# Extinction coefficient at 589 nm, minimum direct gap and reflectance at 589 nm across crystals with the cubic perovskite structure

For 10 crystals with the cubic perovskite structure we calculated the extinction coefficient at 589 nm, minimum direct gap and reflectance at 589 nm with PBEsol in VASP 6.6.1, and the results are gathered in the table below.

```
crystal  extinction coefficient at 589 nm  minimum direct gap (eV)  reflectance at 589 nm (%)
LaGaO3                                0.0                     3.56                       16.7
YAlO3                                 0.0                     3.40                       14.8
PbTiO3                                0.0                     1.56                       29.7
HfGeO3                                0.3                     1.83                       30.1
HfPbO3                                0.0                     2.39                       23.2
LaAlO3                                0.0                     3.52                       15.2
KTaO3                                 0.0                     2.70                       19.5
GeSiO3                                0.0                     2.38                       23.9
CsCdF3                                0.0                     4.34                        6.5
LaInO3                                0.0                     2.27                       18.8
```

There is a general tendency for the reflectance at 589 nm to be lower in crystals whose minimum direct gap is larger, with some exceptions. One exception to this is LaGaO3, which has a larger minimum direct gap than YAlO3 (3.56 eV against 3.40 eV), yet its reflectance at 589 nm of 16.7 % is higher than the 14.8 % of YAlO3. Likewise, HfPbO3 has a larger minimum direct gap than LaInO3, with 2.39 eV against 2.27 eV, and still its reflectance at 589 nm of 23.2 % is higher than the 18.8 % found for LaInO3. The minimum direct gap ranges from 1.56 eV for PbTiO3 up to 4.34 eV for CsCdF3. Moving down the group in the series LaAlO3 3.52 eV, LaGaO3 3.56 eV, LaInO3 2.27 eV, the minimum direct gap does not change monotonically.